Point defects in crystals that contain sulfur: maximum atomic spin moment and distance to the site's neighbours

For 8 point defects in crystals that contain sulfur, the maximum atomic spin moment and distance to the site's neighbours were obtained from PBEsol calculations carried out with the unnamed code, and the results are collected in the following table.

| crystal | crystal structure | defect | max. spin moment of an atom (μB) | mean distance to neighbours (Å) |
|---|---|---|---|---|
| BaLaAlS4 | P2_1/m | Gd-doped, cell of 28 atoms | 6.9 | 2.814 |
| In2FeS4 | spinel | Se-doped, cell of 28 atoms | 3.1 | 2.386 |
| ZnS | zinc blende | Pt-doped, cell of 32 atoms | 0.7 | 2.356 |
| BeS | zinc blende | Ge-doped, cell of 54 atoms | 0.4 | 2.259 |
| CaSO4 | Cmcm | Y-doped, cell of 48 atoms | 0.3 | 2.454 |
| KAuS | Cmcm | P-doped, cell of 24 atoms | 0.3 | 2.286 |
| Zn2AlCuS4 | I-42m | Ge-doped, cell of 40 atoms | 0.2 | 2.413 |
| Sb6Te4Se4S | – | 5.56% Si, sheet | 0.1 | 2.679 |

Knowing the distance to the site's neighbours of a crystal in the table gives little indication of its maximum atomic spin moment. The distance to the site's neighbours is largest for Gd-doped BaLaAlS4, with 2.814 Å, and smallest for Ge-doped BeS, with 2.259 Å.